### Calculated band gap and volume per atom for crystals that contain scandium

This table covers 10 crystals that contain scandium. For each crystal it gives band gap and volume per atom. The values come from rSCAN calculations run in VASP.

\begin{tabular}{lrrr}
\hline
crystal & structure & band gap (eV) & volume per atom (Å³) \\
\hline
ScN & P6\_3/mmc & 0.80 & 13.427 \\
ScAlInN3 & Imm2 & 2.35 & 10.823 \\
MgScGaC2 & P-4m2 & 0.57 & 14.483 \\
YSc6InN8 & C2/m & 0.78 & 11.989 \\
Sc2GeTe2Se2 & R-3m & 0.00 & 30.079 \\
ScAlIn2N4 & Cmmm & 1.56 & 11.306 \\
Sc2PBr & P4/mmm & 0.00 & 18.718 \\
Sc2GaN3 & P-3m1 & 1.17 & 10.730 \\
Sc2AlN3 & P-3m1 & 0.74 & 10.332 \\
Sc2AlInN4 & I-4m2 & 1.83 & 11.048 \\
\hline
\end{tabular}

- Crystals with a larger volume per atom mostly have a smaller band gap.
- Compare ScAlIn2N4 with Sc2AlN3. The volume per atom is 11.306 Å³ for ScAlIn2N4 and 10.332 Å³ for Sc2AlN3, so it is larger for ScAlIn2N4. The band gap is 1.56 eV for ScAlIn2N4 and 0.74 eV for Sc2AlN3, which is larger for ScAlIn2N4.
- Averaged over the 7 crystals that contain nitrogen, the volume per atom is 11.379 Å³. Averaged over the others, it is 21.093 Å³.